# Table of Young's modulus and lattice parameter a for crystals of the Cu3Au type

For 7 crystals of the Cu3Au type I computed Young's modulus and lattice parameter a at the r2SCAN level in GPAW. The table gives the values.

```
crystal,Young's modulus (GPa),a (Å)
TiNi3,281.9,3.57
NbZn3,199.9,3.90
LiGa3,66.2,4.01
Mg3P,46.0,4.22
Li3Sc,19.7,4.43
CaSn3,58.7,4.74
LaTl3,57.7,4.85
```

The highest Young's modulus in the table belongs to TiNi3 (281.9 GPa), the lowest to Li3Sc (19.7 GPa). On the whole, a higher Young's modulus goes with a smaller lattice parameter a in this table. An exception is CaSn3: its Young's modulus (58.7 GPa) is higher than that of Mg3P (46.0 GPa), yet its lattice parameter a (4.74 Å) is larger than that of Mg3P (4.22 Å).